### Table of Young's modulus, bulk modulus and volume per atom for crystals of space group Fmm2

The table below lists the Young's modulus, bulk modulus and volume per atom of 17 crystals of space group Fmm2, calculated with PET-OMat-S in UPET. Keep in mind that the mean atomic mass is given by the formula. It is not an output of the calculations.

```
crystal        mean atomic mass (u)  Young's modulus (GPa)  bulk modulus (GPa)  volume per atom (Å³)
W3Si5Ge                          85                    365                 207                  14.0
W3Si4Ge2                         90                    348                 198                  14.2
Cr2Fe2Ni                         55                    165                 176                  11.3
Mn2Fe2Ni                         56                    145                 157                  11.3
MnFe3B2                          41                    297                 155                   9.0
HfTiTaAl9                        54                    203                 114                  16.3
Al3GaPd2                         61                     45                  97                  16.6
Al2Ga2P3N                        38                    138                  93                  17.9
Hf2Si2Ge3C                       80                     72                  84                  18.9
Al3InCu2                         54                     59                  83                  16.2
Si3Ge                            39                     94                  74                  22.3
Al2GaIn5Sb2P6                    70                     76                  58                  26.3
AlGa3Sb2P2                       68                     88                  57                  25.2
Si2Ge3Sn3                        79                     83                  51                  27.4
AlGaIn2Sb4                      102                     55                  40                  33.2
Sr7CaIn2Bi2                     108                     27                  22                  40.4
Cs2Cu2IBr5                       92                     14                  11                  34.6
```

On the whole, the bulk modulus rises with the Young's modulus: where the Young's modulus is higher, the bulk modulus is mostly higher too. AlGa3Sb2P2 and Al3GaPd2 go against this tendency. The Young's modulus is 88 GPa for AlGa3Sb2P2 and 45 GPa for Al3GaPd2, so it is higher for AlGa3Sb2P2, but the bulk modulus of AlGa3Sb2P2 is lower: 57 GPa compared with 97 GPa. The highest Young's modulus in the table belongs to W3Si5Ge and the lowest Young's modulus to Cs2Cu2IBr5. If you split the table into the 4 crystals that contain indium and the rest, the mean Young's modulus is 54 GPa for the first group and 158 GPa for the second.